## Maximum zone-centre phonon frequency without LO shift, minimum optical phonon frequency and volume per atom of crystals that contain gallium

Data: maximum zone-centre phonon frequency without LO shift, minimum optical phonon frequency and volume per atom of 9 crystals that contain gallium, each value calculated in MACE 0.3.16 with MACE-MPA-0.

| crystal | max. phonon at Γ, no LO shift (cm⁻¹) | min. optical phonon at Γ (cm⁻¹) | volume per atom (Å³) |
|---|---|---|---|
| AlGa3Ag4O8 (P-3m1) | 647.61 | 27.0 | 12.278 |
| Ga4BSb2As3 (R3m) | 449.13 | 36.5 | 23.722 |
| Al2GaSb3 (P3m1) | 285.06 | 45.9 | 29.876 |
| Ga2S3 (R-3c) | 324.89 | 57.2 | 18.841 |
| AlGaInAs3 (Imm2) | 328.24 | 62.6 | 25.474 |
| Mn2AlGaIn2 (P4mm) | 256.40 | 72.4 | 18.036 |
| YGaIn2N4 (Pm) | 565.83 | 73.4 | 15.481 |
| AlGa2BN4 (P3m1) | 1028.31 | 99.6 | 9.971 |
| ScAlGaN3 (P3m1) | 667.64 | 111.8 | 9.939 |

In the table, Al2GaSb3 has the largest volume per atom, at 29.876 Å³, and ScAlGaN3 has the smallest volume per atom, at 9.939 Å³. The maximum zone-centre phonon frequency without LO shift tends to fall as the volume per atom rises. An exception: AlGaInAs3, with a larger volume per atom than Mn2AlGaIn2 (25.474 Å³ against 18.036 Å³), has a maximum zone-centre phonon frequency without LO shift of 328.24 cm⁻¹, which is higher than the 256.40 cm⁻¹ of Mn2AlGaIn2. Averaged over the 3 crystals that contain nitrogen, the volume per atom is 11.797 Å³. Averaged over the others, it is 21.371 Å³. AlGa2BN4 and ScAlGaN3 have nearly the same volume per atom (9.971 Å³ and 9.939 Å³) but clearly different values of maximum zone-centre phonon frequency without LO shift (1028.31 cm⁻¹ and 667.64 cm⁻¹).

Whether every crystal listed here can be made is not determined by these calculations, and some are known only as calculated structures.